This page gives calculated shear modulus, transverse speed of sound and Poisson's ratio for 15 crystals that contain tungsten. The calculations were done in GPAW at the PBEsol level.

| crystal | structure | shear modulus (GPa) | transverse speed of sound (km/s) | Poisson's ratio |
|---|---|---|---|---|
| WMoSi2Ge2 | P4mm | 168.98 | 4.23 | 0.1776 |
| WSiGe | I4mm | 167.47 | 3.88 | 0.1881 |
| WMoSiGe3 | Amm2 | 159.82 | 3.99 | 0.1807 |
| WSi2 | P6_222 | 157.35 | 3.98 | 0.2265 |
| WTeO6 | P4/mmm | 135.25 | 4.64 | 0.2460 |
| TiAlWC | P-3m1 | 122.66 | 3.81 | 0.2147 |
| RhW | WC type | 120.51 | 2.71 | 0.3310 |
| Ni8WMo | P4/m | 105.43 | 3.09 | 0.3212 |
| CoWSi2Ge2 | P4/mmm | 102.23 | 3.34 | 0.2683 |
| HfWO5 | Pmma | 86.67 | 3.22 | 0.3138 |
| WSiAs | P4/nmm | 84.80 | 2.85 | 0.3024 |
| WS3 | ReO3 type | 43.88 | 3.07 | 0.3156 |
| Sr2WMoO8 | I-4 | 33.49 | 2.44 | 0.2989 |
| Ba2WTeO8 | I-4 | 24.99 | 2.05 | 0.3232 |
| ZnWSe4 | P2/c | 17.05 | 1.54 | 0.3671 |

The Poisson's ratio ranges from 0.1776 for WMoSi2Ge2 up to 0.3671 for ZnWSe4. There is a rough trend that the Poisson's ratio is lower where the transverse speed of sound is higher. Ni8WMo and Sr2WMoO8 do not follow this. The transverse speed of sound of Ni8WMo is higher (3.09 km/s versus 2.44 km/s), but its Poisson's ratio of 0.3212 is higher than the 0.2989 of Sr2WMoO8.